Calculated change in volume per atom and distance to the site's neighbours of point defects in crystals that contain silicon

The following table contains 7 point defects in crystals that contain silicon. For each, the change in volume per atom and distance to the site's neighbours were computed with CHGNet 0.3.0 in the chgnet package.

```
crystal	crystal structure	defect	change in volume (%)	mean distance to neighbours (Å)
Y2Si2O7	C2/m	25% Ga	2.98	1.842
Si5SnC6	P3m1	N-doped, cell of 36 atoms	-0.01	1.946
Si3Ge2SnN8	Pm	In-doped, cell of 28 atoms	0.65	2.098
Si2Ge3	R3m	16.7% P	-1.57	2.410
Hf3Ni2Si3	Cmcm	16.7% Ge	0.81	2.451
Si13Ge	R3m	Al-doped, cell of 42 atoms	0.77	2.485
Ti2TaSiC2	P3m1	25% Ga	1.17	2.847
```

Sorting the crystals by change in volume per atom does not bring out any consistent trend in the distance to the site's neighbours.